**Lattice parameter c and volume per atom for a set of crystals with the hcp structure**

Using VASP 6.6.1 with PBE+rVV10L, we calculated the lattice parameter c and volume per atom of 12 crystals with the hcp structure. Here are the numbers.

| crystal | c (Å) | volume per atom (Å³) |
|---|---|---|
| Ge | 4.830 | 19.166 |
| Mg | 5.151 | 22.754 |
| Ru | 4.266 | 13.555 |
| Os | 4.341 | 14.198 |
| Re | 4.476 | 14.864 |
| Pb | 5.790 | 30.819 |
| Ag | 4.767 | 17.462 |
| Al | 4.789 | 16.560 |
| Sn | 5.474 | 27.142 |
| Y | 5.653 | 32.336 |
| Pt | 4.744 | 15.568 |
| Ti | 4.633 | 17.185 |

For the volume per atom, the range runs from 13.555 Å³ for Ru up to 32.336 Å³ for Y. There is a tendency for a larger volume per atom to come with a larger lattice parameter c, with some exceptions. For Ag against Al it works the other way: the larger volume per atom belongs to Ag (17.462 Å³ against 16.560 Å³), but the lattice parameter c of Ag is smaller (4.767 Å against 4.789 Å).